# Crystals of space group Cmcm that contain tin: computed lattice parameter a, lattice parameter b and density

For 6 crystals of space group Cmcm that contain tin, the lattice parameter a, lattice parameter b and density given here come from LDA calculations run in VASP 6.6.1.

```json
[
  {"crystal": "BaSn", "a (Å)": 5.217, "b (Å)": 12.36, "density (g/cm³)": 5.7},
  {"crystal": "CaSn2O5", "a (Å)": 3.927, "b (Å)": 10.71, "density (g/cm³)": 5.3},
  {"crystal": "CaSn", "a (Å)": 4.679, "b (Å)": 11.30, "density (g/cm³)": 4.7},
  {"crystal": "WSiSn", "a (Å)": 4.829, "b (Å)": 8.38, "density (g/cm³)": 11.4},
  {"crystal": "MgSn2O5", "a (Å)": 3.919, "b (Å)": 10.29, "density (g/cm³)": 5.6},
  {"crystal": "KSn", "a (Å)": 5.293, "b (Å)": 12.74, "density (g/cm³)": 3.5}
]
```

Among these crystals, the largest lattice parameter a belongs to KSn and the smallest lattice parameter a to MgSn2O5. In general, the lattice parameter a is larger where the lattice parameter b is larger. The tendency does not hold for CaSn2O5 and WSiSn. With a larger lattice parameter b (10.71 Å against 8.38 Å), CaSn2O5 still has a smaller lattice parameter a (3.927 Å against 4.829 Å).